Computed defect formation energy, outward shift of the neighbours and density of states near the Fermi level for point defects in crystals that contain zirconium

Using r2SCAN as implemented in the unnamed plane-wave code, we computed the defect formation energy, outward shift of the neighbours and density of states near the Fermi level of 13 point defects in crystals that contain zirconium. The table below summarizes these values.

<table>
<tr><th>crystal</th><th>crystal structure</th><th>defect</th><th>defect formation energy (eV)</th><th>mean outward shift of neighbours (Å)</th><th>DOS within 0.4 eV of the Fermi level (states/eV per atom)</th></tr>
<tr><td>Zr2TaNb5N5</td><td>Pmm2</td><td>N vacancy (site 4 of 5), cell of 25 atoms</td><td>3.008</td><td>0.00</td><td>0.6</td></tr>
<tr><td>ScZrGa2Ge2</td><td>Amm2</td><td>Sc-on-Ge antisite (next to 4 Ga, 2 Ge, 4 Sc and 2 Zr), cell of 36 atoms</td><td>0.141</td><td>0.00</td><td>0.4</td></tr>
<tr><td>Zr2TaGe2</td><td>P4/mbm</td><td>Ge-on-Zr antisite, cell of 40 atoms</td><td>4.144</td><td>0.04</td><td>0.4</td></tr>
<tr><td>ZrTiNbN3</td><td>Imm2</td><td>Ti-on-Zr antisite, cell of 30 atoms</td><td>−0.052</td><td>−0.05</td><td>0.4</td></tr>
<tr><td>Zr5S8</td><td>R-3m</td><td>S vacancy (4-fold site), cell of 25 atoms</td><td>1.033</td><td>0.02</td><td>0.4</td></tr>
<tr><td>ZrHfTi2N4</td><td>C2/m</td><td>Hf vacancy, cell of 31 atoms</td><td>2.083</td><td>0.08</td><td>0.3</td></tr>
<tr><td>ZrTi4N5</td><td>C2/m</td><td>Ti vacancy (site 1 of 2), cell of 29 atoms</td><td>2.751</td><td>0.09</td><td>0.3</td></tr>
<tr><td>ZrTa5C6</td><td>P-3m1</td><td>C vacancy (site 1 of 3), cell of 47 atoms</td><td>0.863</td><td>0.04</td><td>0.3</td></tr>
<tr><td>Zr4CN3</td><td>C2/m</td><td>C-on-N antisite (site 2 of 2), cell of 32 atoms</td><td>2.240</td><td>0.00</td><td>0.3</td></tr>
<tr><td>ZrSi2</td><td>Cmcm</td><td>Zr vacancy, cell of 29 atoms</td><td>2.032</td><td>−0.11</td><td>0.2</td></tr>
<tr><td>Zr2CN</td><td>P4/mmm</td><td>C-on-N antisite, cell of 32 atoms</td><td>1.695</td><td>−0.01</td><td>0.2</td></tr>
<tr><td>Zr3HfC4</td><td>Pm-3m</td><td>C vacancy (next to 2 Hf and 4 Zr), cell of 31 atoms</td><td>1.499</td><td>0.08</td><td>0.2</td></tr>
<tr><td>ZrHf4C5</td><td>C2/m</td><td>C vacancy (next to 6 Hf), cell of 29 atoms</td><td>1.561</td><td>0.09</td><td>0.1</td></tr>
</table>

Of the entries, 3 crystals contain hafnium, and their mean outward shift of the neighbours is 0.08 Å, whereas the remaining crystals average 0.00 Å. Sorting the crystals by outward shift of the neighbours brings no visible order to their density of states near the Fermi level.